For 14 crystals that contain titanium, the formation energy, volume per atom, maximum zone-centre phonon frequency without LO shift and density were calculated with SevenNet-0 using SevenNet, and the results are collected in the table below.

| crystal | structure | formation energy (eV/atom) | volume per atom (Å³) | max. phonon at Γ, no LO shift (cm⁻¹) | density (g/cm³) |
|---|---|---|---|---|---|
| Sr2HfTiO6 | Pmm2 | -3.28 | 13.417 | 744 | 6.2 |
| BaCaTi2O6 | I-42m | -3.11 | 12.387 | 758 | 4.9 |
| TiO2 | P2_1/c | -3.03 | 9.922 | 751 | 4.5 |
| TiRuPb2O6 | I4/m | -1.65 | 12.540 | 698 | 8.7 |
| Zr4TiC2N3 | I4/mmm | -1.38 | 12.101 | 591 | 6.6 |
| TiPt | CsCl type | -0.88 | 16.116 | 80 | 12.5 |
| Ti2Nb3C2N3 | Amm2 | -0.82 | 10.900 | 575 | 6.7 |
| TiTaSiC | R3m | -0.77 | 13.421 | 596 | 8.3 |
| Ti4Cr2CN | P-3m1 | -0.68 | 12.489 | 594 | 5.3 |
| TiCrC | P3m1 | -0.45 | 11.513 | 602 | 5.4 |
| TiTaW2 | P2/m | -0.18 | 16.630 | 234 | 14.9 |
| Ti2Co5NiW2 | P4/mmm | -0.14 | 12.668 | 270 | 10.7 |
| TiAl12 | Im-3 | -0.14 | 16.720 | 273 | 2.8 |
| Ti3AlRu8 | R3m | -0.13 | 15.352 | 416 | 8.8 |

In most cases, a higher maximum zone-centre phonon frequency without LO shift is accompanied by a lower formation energy. Compared with TiPt, TiCrC has the higher maximum zone-centre phonon frequency without LO shift (602 cm⁻¹ against 80 cm⁻¹) and nevertheless the higher formation energy (-0.45 eV/atom against -0.88 eV/atom), contrary to the tendency.

The same irregularity appears for Ti3AlRu8 relative to TiTaW2. Here Ti3AlRu8 has the higher maximum zone-centre phonon frequency without LO shift of the two, with 416 cm⁻¹ against 234 cm⁻¹, and yet its formation energy is higher, amounting to -0.13 eV/atom as against -0.18 eV/atom for TiTaW2. A mean maximum zone-centre phonon frequency without LO shift of 738 cm⁻¹ is found for the 4 crystals that contain oxygen, compared with 423 cm⁻¹ for the rest of the table.